The table below lists the elastic constant C44 and shear modulus of 13 crystals that contain sodium, all calculated with PBEsol in VASP.

| crystal | structure | C44 (GPa) | shear modulus (GPa) |
|---|---|---|---|
| Na3CaBiSe4 | P-43m | 5 | 6.2 |
| NaLiHgTe2 | P-4m2 | 11 | 11.4 |
| Na2Cd3Se4 | P-43m | 11 | 11.4 |
| BaNaAs | P-6m2 | 7 | 12.1 |
| KNa2Bi | Heusler | 16 | 12.1 |
| NaHgP | P6_3mc | 4 | 12.9 |
| KNaAl2Te4 | I422 | 13 | 13.5 |
| NaLiS | P4/nmm | 25 | 25.1 |
| NaYS2 | R-3m | 27 | 31.8 |
| NaIrS2 | P-3m1 | 27 | 40.3 |
| Na2NbBiO6 | R3 | 67 | 66.9 |
| NaPN2 | I-42d | 117 | 85.8 |
| NaMoO2 | R-3m | 93 | 94.2 |

As a rule of thumb, the elastic constant C44 tends to be higher where the shear modulus is higher. There are exceptions. Not every crystal fits, though. NaHgP has a higher shear modulus than NaLiHgTe2 (12.9 GPa against 11.4 GPa), yet a lower elastic constant C44 (4 GPa against 11 GPa). Looking down the elastic constant C44 column, the largest value belongs to NaPN2 (117 GPa) and the smallest to NaHgP (4 GPa).